Crystals of four elements and their calculated densities of states near the Fermi level

For 7 crystals of four elements, the table gives the densities of states near the Fermi level. These are calculated values, obtained with vdW-DF-cx in Quantum ESPRESSO. The crystal structures used here had been relaxed beforehand with rev-vdW-DF2. Note the difference in origin: the mean atomic mass follows from the formula, while the other values were calculated.

| crystal | structure | mean atomic mass (u) | DOS within 0.2 eV of the Fermi level (states/eV per atom) |
|---|---|---|---|
| ScInBiI | P-6m2 | 123.9 | 0.61 |
| GaGe2SbTe5 | P3m1 | 108.3 | 0.30 |
| GePbAsP | R3m | 96.4 | 0.34 |
| ScInAsI | P-6m2 | 90.4 | 0.38 |
| MoGeSnC | R3m | 74.8 | 0.88 |
| VGeSnC | R3m | 63.6 | 0.59 |
| Ga3InSbN3 | P3m1 | 61.0 | 0.15 |

The density of states near the Fermi level is highest for MoGeSnC, at 0.88 states/eV per atom, and lowest for Ga3InSbN3, at 0.15 states/eV per atom. We find no clear connection between the density of states near the Fermi level and the mean atomic mass of these crystals.